### Hydrogen interstitials with their calculated maximum shift of a host atom and defect formation energy

This table gives calculated maximum shift of a host atom and defect formation energy for 11 hydrogen interstitials. The method is PET-OMat-S, and the calculations were done in UPET.

\begin{tabular}{lrrrr}
\hline
crystal & crystal structure & defect & max. shift of a host atom (Å) & defect formation energy (eV) \\
\hline
Al2AsP & R3m & H interstitial, cell of 29 atoms & 0.6 & 1.39 \\
ZrHfSe2O2 & Pmm2 & H interstitial, cell of 25 atoms & 0.5 & -0.07 \\
MgZnF4 & Cmmm & H interstitial, −2\% biaxial strain in the (001) plane, cell of 25 atoms & 0.3 & 2.94 \\
Y3Si2I & P-3m1 & H interstitial, cell of 25 atoms & 0.2 & -0.24 \\
TaSi2 & P6\_422 & H interstitial, cell of 28 atoms & 0.1 & 1.16 \\
TiSi3C4 & R3m & H interstitial, cell of 33 atoms & 0.1 & 0.15 \\
TiH & rock salt & H interstitial, cell of 55 atoms & 0.1 & -0.22 \\
HfSiO4 & I4\_1/a & H interstitial, cell of 25 atoms & 0.1 & 2.54 \\
TiCoSb & half-Heusler & H interstitial, cell of 25 atoms & 0.1 & 0.62 \\
MgAl2Cu & Cmcm & H interstitial, cell of 33 atoms & 0.1 & 0.44 \\
SiGe5N8 & I-4 & H interstitial, cell of 29 atoms & 0.1 & 0.36 \\
\hline
\end{tabular}

No clear trend links the maximum shifts of a host atom to the defect formation energies in these data. The defect formation energy is highest for the H interstitial in MgZnF4, at 2.94 eV, and lowest for the H interstitial in Y3Si2I, at −0.24 eV.

The defects are neutral. Their energies are for atoms exchanged with the pure elements.